Calculations with LDA in GPAW 26.7.0 gave volume per atom and band gap for 10 crystals of space group Pm-3m that contain nitrogen, as tabulated below.

| crystal | volume per atom (Å³) | band gap (eV) |
|---|---|---|
| Hf4C3N | 11.8 | 0.000 |
| Ca3SbN | 21.5 | 0.286 |
| Ti3InN | 13.9 | 0.000 |
| Sr3BiN | 26.8 | 0.163 |
| Ca3PN | 19.7 | 0.634 |
| Sc3AlN | 16.2 | 0.000 |
| Ca3AsN | 20.2 | 0.571 |
| RhRu3N | 12.0 | 0.000 |
| Ca3BiN | 22.0 | 0.274 |
| Sc3InN | 16.6 | 0.000 |

Crystals with a larger volume per atom mostly have a larger band gap as well. The tendency does not hold for Sr3BiN and Ca3PN. With volume per atom values of 26.8 Å³ and 19.7 Å³, the band gap of Sr3BiN is smaller: 0.163 eV against 0.634 eV. Of the crystals, 4 contain calcium. Their band gap averages 0.441 eV, against 0.027 eV for the remainder.